# Table of formation energy and volume per atom for crystals of space group P6_3/mcm

The table lists formation energy and volume per atom for 15 crystals of space group P6_3/mcm, calculated at the PBE level with VASP 6.6.1. The mean atomic mass needs no calculation of the crystal and is derived from the formula alone.

| crystal | mean atomic mass (u) | formation energy (eV/atom) | volume per atom (Å³) |
|---|---|---|---|
| Nb5C6 | 49 | -0.16 | 12.01 |
| Li2Se3C | 44 | -0.30 | 19.18 |
| V5CoAs3 | 60 | -0.30 | 13.45 |
| Hf5FeBi3 | 175 | -0.13 | 22.00 |
| Zr3Mo2Si3 | 69 | -0.72 | 17.11 |
| La5MnPb3 | 152 | -0.37 | 32.44 |
| Sm3VBi5 | 172 | -0.53 | 28.52 |
| Li2CO3 | 12 | -1.87 | 8.35 |
| Hf2Mn3CuBi3 | 135 | 0.23 | 19.98 |
| La3Dy2CoPb3 | 158 | -0.47 | 29.96 |
| La5NiPb3 | 153 | -0.55 | 32.21 |
| Zr2Hf3NiSn3 | 126 | -0.49 | 20.79 |
| Ti3Fe2Si3 | 42 | -0.66 | 13.38 |
| Sc5NiSb3 | 72 | -0.79 | 21.25 |
| Sc3V2Si3 | 40 | -0.68 | 16.40 |

As a rule, though not strictly, volumes per atom and mean atomic masses rise together in this table. The tendency does not hold for La5MnPb3 and Hf5FeBi3. With a larger volume per atom (32.44 Å³ against 22.00 Å³), La5MnPb3 still has a lower mean atomic mass (152 u against 175 u). The volume per atom ranges from 8.35 Å³ for Li2CO3 to 32.44 Å³ for La5MnPb3.

The calculations cover crystals that may never have been made. They do not show which of them can be prepared.